The table lists the calculated density and volume per atom of 12 crystals that contain titanium. All values were obtained with PBEsol in the unnamed plane-wave code.

| crystal | structure | density (g/cm³) | volume per atom (Å³) |
|---|---|---|---|
| TiO | P-62m | 5.3 | 10.063 |
| ThTi2O6 | C2/m | 6.2 | 12.696 |
| TiVC | P4/nmm | 5.4 | 11.368 |
| Zr4Ti3SnO16 | Pmm2 | 5.2 | 11.795 |
| ZrTiN2 | C2 | 6.5 | 10.625 |
| TiSn3O8 | Immm | 6.3 | 11.729 |
| TiSnO4 | I4_1md | 5.7 | 11.279 |
| ZrTiN2 | R-3m | 6.6 | 10.553 |
| TiNbAl12W2 | Pmmm | 5.7 | 15.161 |
| Ti3Al2Mo | P-3m1 | 5.2 | 15.619 |
| BaTiSe3 | P4mm | 5.6 | 24.930 |
| TiTa2SiC4 | P3m1 | 7.9 | 12.746 |

When the crystals are compared by density, no consistent trend in the volume per atom is observed. Density was obtained as the mean atomic mass over the volume per atom. For masses in u and volumes in Å³, the quotient is multiplied by 1.6605 to give g/cm³. The calculations do not establish that each of these crystals can be made, and several are known only as hypothetical structures.